**Calculated band gaps of crystals of space group Cm that contain sulfur**

For 9 crystals of space group Cm that contain sulfur, the table shows the band gaps. These were obtained from HSEsol calculations in VASP. These calculations start from structures relaxed with PBE+D3(BJ). The mean atomic mass in the table was not calculated. It is taken from the formula.

```
crystal    mean atomic mass (u)  band gap (eV)
Sn2SeS3                    68.8          1.666
GaIn3Se3S                  85.4          1.154
WMo2Se3S3                  78.8          1.206
W2Mo2SeS7                  71.9          1.262
Bi4Te3S3                  131.5          0.740
Sn4Se3S5                   72.7          1.265
BiSbS3                     85.4          0.744
HfPtSe3S                  107.1          0.790
Sn3Se4S2                   81.8          1.195
```

The band gap ranges from 0.740 eV for Bi4Te3S3 to 1.666 eV for Sn2SeS3. The band gap and the mean atomic mass tend to move in opposite directions. Where the band gap is larger, the mean atomic mass is mostly lower. Sn4Se3S5 and W2Mo2SeS7 go against this tendency. The band gap of Sn4Se3S5 is larger, 1.265 eV against 1.262 eV. Yet its mean atomic mass is higher, 72.7 u against 71.9 u. The 3 crystals that contain tin have a mean band gap of 1.375 eV. For the others, the mean is 0.983 eV. Bi4Te3S3 and BiSbS3 are close in band gap (0.740 eV, 0.744 eV). They differ clearly in mean atomic mass (131.5 u, 85.4 u).